Using SevenNet at the SevenNet-0 level, we computed the volume per atom, density, bulk modulus and minimum optical phonon frequency of 17 crystals of space group Imm2. The table collects these results.

```
crystal      volume per atom (Å³)  density (g/cm³)  bulk modulus (GPa)  min. optical phonon at Γ (cm⁻¹)
ZrNbCrN3                     10.9              7.1                 282                              112
Ti4TaCN4                      9.9              7.4                 284                               99
MgCo2O3                      12.3              4.3                 108                               97
TaW3Si7Ge                    14.2              9.8                 193                               75
VW3Si5                       13.7             10.0                 198                               58
Al5Sb2As3                    25.9              3.9                  59                               55
AlGaIn3P5                    24.0              4.1                  65                               54
Sr2Ca2Sb2O                   28.6              4.3                  38                               49
Ga2InSb3                     32.2              5.3                  38                               49
BaSrRu2O6                    13.0              6.7                 143                               48
HfTaCrN3                     10.6             11.8                 272                               43
GaIn2As2N                    22.5              5.7                  52                               43
Al2Ga3Sb4As                  28.7              4.8                  47                               42
Sr2Ca2Bi2O                   30.2              5.4                  28                               36
In5Sb2As3                    32.3              5.4                  39                               36
SnPb2Te2Se                   33.3              7.2                  34                               36
CsRbPdIBr5                   36.9              4.3                   9                               17
```

No crystal in the table exceeds ZrNbCrN3 in minimum optical phonon frequency (112 cm⁻¹), and none falls below CsRbPdIBr5 (17 cm⁻¹). In most cases, the crystal with the higher bulk modulus also has the higher minimum optical phonon frequency. A counterexample is found in HfTaCrN3 and Al5Sb2As3: 272 GPa against 59 GPa in bulk modulus, so HfTaCrN3 has the higher bulk modulus, but 43 cm⁻¹ against 55 cm⁻¹ in minimum optical phonon frequency, so its minimum optical phonon frequency is lower. Split the table into the 4 crystals that contain nitrogen and the rest. The mean minimum optical phonon frequency is 74 cm⁻¹ in the first group and 50 cm⁻¹ in the second.